Computed mean nearest-neighbour distances for selected crystals of space group Amm2 that contain oxygen

We calculated the mean nearest-neighbour distances for 15 crystals of space group Amm2 that contain oxygen with PET-OMat-S+D3(BJ) in UPET. The results are given in the table. The mean atomic mass needed no calculation of the kind described above, since it followed from the formula alone.

| crystal | mean nearest-neighbour distance (Å) | mean atomic mass (u) |
|---|---|---|
| LiYS2O8 | 1.6028 | 24.0 |
| ZrSiO4 | 1.7111 | 30.6 |
| TaNb2AsO10 | 1.8291 | 43.0 |
| ZrHfSi2O8 | 1.8631 | 37.8 |
| TaNb2BiO10 | 1.9087 | 52.6 |
| MgZn3O4 | 1.9566 | 35.6 |
| BaMgTi2O6 | 1.9611 | 35.3 |
| BaCaTi2O6 | 2.0030 | 36.9 |
| CaZn2CdO4 | 2.0431 | 43.4 |
| BaTiO3 | 2.0738 | 46.6 |
| Sr2HfTiO6 | 2.0846 | 49.8 |
| KScSn2O6 | 2.1030 | 41.7 |
| SrHf2PbO6 | 2.1610 | 74.8 |
| Sn3PbO4 | 2.2231 | 78.4 |
| BaSrZr2O6 | 2.2445 | 50.3 |

Crystals with a larger mean nearest-neighbour distance mostly had a higher mean atomic mass as well, though the tendency was not strict. Comparing KScSn2O6 with TaNb2BiO10 gave a counterexample. The mean nearest-neighbour distance of KScSn2O6, 2.1030 Å, was larger than that of TaNb2BiO10, 1.9087 Å, whereas its mean atomic mass, 41.7 u, was lower than the 52.6 u found for TaNb2BiO10. At one end of the range stood BaSrZr2O6, with a mean nearest-neighbour distance of 2.2445 Å, the largest mean nearest-neighbour distance in the table. At the other end stood LiYS2O8, with 1.6028 Å. Nearly equal mean nearest-neighbour distances did not mean similar mean atomic masses: Sn3PbO4 and BaSrZr2O6, at 2.2231 Å and 2.2445 Å, had mean atomic masses of 78.4 u and 50.3 u.